## Formation energy and maximum atomic spin moment of crystals of space group Cmcm

We calculated the formation energy and maximum atomic spin moment of 6 crystals of space group Cmcm with r2SCAN, using GPAW 26.7.0, and the results are collected in the following table. The values of the mean atomic mass derive from the formula of each crystal, not from the calculations.

```
crystal,formation energy (eV/atom),max. spin moment of an atom (μB),mean atomic mass (u)
MnSO4,-1.6824,4.497,25.17
MnSeO4,-1.1487,4.455,32.98
TaFeO4,-2.2956,4.127,50.13
CrSbO4,-1.6937,2.700,39.63
VCrO4,-2.4747,2.678,27.82
VHO2,-1.9579,1.841,20.99
```

The formation energy is highest for MnSeO4 (-1.1487 eV/atom) and lowest for VCrO4 (-2.4747 eV/atom). The maximum atomic spin moment tends to be larger where the formation energy is higher, although the trend is not strict. Not all crystals follow this pattern. The formation energy is higher for MnSeO4 (-1.1487 eV/atom) than for MnSO4 (-1.6824 eV/atom), whereas the maximum atomic spin moment of MnSeO4 (4.455 μB) is smaller than that of MnSO4 (4.497 μB). A similar formation energy does not imply a similar maximum atomic spin moment, as MnSO4 (-1.6824 eV/atom, 4.497 μB) and CrSbO4 (-1.6937 eV/atom, 2.700 μB) show.